The table below holds 9 crystals of three elements. Its columns give the densities of states near the Fermi level. The values come from calculations with SCAN in VASP. The atomic positions and cells had already been relaxed with r2SCAN. The mean atomic mass follows from the formula, not from the calculations.

```
crystal,structure,DOS within 0.2 eV of the Fermi level (states/eV per atom),mean atomic mass (u)
Si8GeC,R3m,0.04,31
CuAuBr2,R-3m,0.28,105
Sr2WO4,I4/mmm,0.31,60
LaPd2As2,I4/mmm,0.31,100
GaHgSe2,I4/mcm,0.45,107
Mo2AlC,P6_3/mmc,0.46,58
Sr2AlPd2,Fdd2,0.50,83
MnFeBi,P-62m,0.67,107
V6SiAs,Pm-3,0.98,51
```

The highest density of states near the Fermi level in the table is that of V6SiAs. The lowest is that of Si8GeC. Compare the density of states near the Fermi level with the mean atomic mass. No clear pattern connects the two in this table.